The following table gives density, volume per atom and band gap for each of 7 crystals of space group R3m, as calculated at the PBEsol level in the unnamed plane-wave code.

| crystal | density (g/cm³) | volume per atom (Å³) | band gap (eV) |
|---|---|---|---|
| Cu | 9.32 | 11.3 | 0.0 |
| WS2 | 7.53 | 18.2 | 1.1 |
| KCaHfBiO6 | 6.64 | 14.1 | 1.5 |
| SiC | 3.22 | 10.3 | 1.2 |
| Al | 2.76 | 16.2 | 0.0 |
| Be3N2 | 2.71 | 6.8 | 2.7 |
| NaCl | 2.17 | 22.3 | 4.8 |

There is a general tendency for the density to be lower in crystals whose band gap is larger. Not every pair follows the rule. For KCaHfBiO6 the band gap is 1.5 eV and for Al it is 0.0 eV, yet the density of KCaHfBiO6 (6.64 g/cm³) is higher than that of Al (2.76 g/cm³).